Using GPAW at the PBEsol level, the elastic constant C13 and elastic constant C44 were obtained for 13 crystals that contain sulfur. They are listed below. Unlike the other columns, the mean atomic mass comes directly from the formula.

<table>
<tr><th>crystal</th><th>structure</th><th>C13 (GPa)</th><th>C44 (GPa)</th><th>mean atomic mass (u)</th></tr>
<tr><td>ZrSiS</td><td>P4/nmm</td><td>81.63</td><td>90.21</td><td>50.5</td></tr>
<tr><td>BaPbS2</td><td>R-3m</td><td>42.22</td><td>41.40</td><td>102.2</td></tr>
<tr><td>CuInS2</td><td>P-4m2</td><td>65.52</td><td>35.38</td><td>60.6</td></tr>
<tr><td>Zn3BeSeS3</td><td>P3m1</td><td>44.90</td><td>30.89</td><td>47.5</td></tr>
<tr><td>Zn6TeS5</td><td>P31m</td><td>42.97</td><td>26.51</td><td>56.7</td></tr>
<tr><td>Mg2ScCuS4</td><td>I-42m</td><td>61.46</td><td>23.85</td><td>35.7</td></tr>
<tr><td>LiGaS2</td><td>P-3m1</td><td>22.96</td><td>23.55</td><td>35.2</td></tr>
<tr><td>Hg3Te2S</td><td>I-4m2</td><td>40.98</td><td>18.48</td><td>148.2</td></tr>
<tr><td>Pb3SeS2</td><td>I4/mmm</td><td>13.99</td><td>17.68</td><td>127.4</td></tr>
<tr><td>MgZnCdS3</td><td>P3m1</td><td>43.91</td><td>17.63</td><td>49.7</td></tr>
<tr><td>Cd2HgTeS2</td><td>P3m1</td><td>37.56</td><td>12.60</td><td>102.9</td></tr>
<tr><td>Pb2SeS</td><td>P3m1</td><td>9.86</td><td>11.87</td><td>131.4</td></tr>
<tr><td>Mg3Sn2S2</td><td>R-3m</td><td>33.42</td><td>1.87</td><td>53.5</td></tr>
</table>

There is a general tendency for the elastic constant C44 to increase with the elastic constant C13. Mg2ScCuS4 and BaPbS2 go against this: Mg2ScCuS4 has the higher elastic constant C13 (61.46 GPa against 42.22 GPa), yet its elastic constant C44 is lower (23.85 GPa against 41.40 GPa). The extremes of elastic constant C44 are ZrSiS with 90.21 GPa and Mg3Sn2S2 with 1.87 GPa.